Crystals of space group Pm compared by volume per atom and formation energy

The volume per atom and formation energy of 12 crystals of space group Pm were calculated with MACE 0.3.16 at the MACE-MPA-0 level and are collected in the table. Note on the columns: the mean atomic mass is taken from the formula, not calculated.

| crystal | volume per atom (Å³) | formation energy (eV/atom) | mean atomic mass (u) |
|---|---|---|---|
| ZrHfTi2Se8 | 22.4 | -1.09 | 83 |
| Si7Ge | 20.8 | 0.01 | 34 |
| Ag2AuSn | 19.5 | -0.06 | 133 |
| Zr2HfTiSi4 | 16.8 | -0.86 | 65 |
| MgIn2SnN4 | 15.2 | -0.16 | 54 |
| K2TaNbO6 | 13.4 | -2.71 | 45 |
| Co2NiPtSi4 | 12.7 | -0.57 | 60 |
| CoNi2IrSi4 | 12.7 | -0.56 | 60 |
| Si3Ge3N8 | 11.6 | -0.63 | 30 |
| HfSiSn2O8 | 11.4 | -2.43 | 48 |
| GaB2AsN4 | 9.2 | -0.12 | 28 |
| ZnBe3O4 | 8.3 | -2.45 | 20 |

Of these crystals, ZrHfTi2Se8 has the largest volume per atom, at 22.4 Å³, whilst ZnBe3O4 has the smallest volume per atom, at 8.3 Å³. Crystals with a higher mean atomic mass tend to have a larger volume per atom as well. Compare Co2NiPtSi4 and Si7Ge: 60 u against 34 u for the mean atomic mass, but 12.7 Å³ against 20.8 Å³ for the volume per atom, so the volume per atom of Co2NiPtSi4 is smaller despite its higher mean atomic mass. Averaged over the 3 crystals that contain oxygen, the volume per atom is 11.0 Å³. For the others it is 15.7 Å³.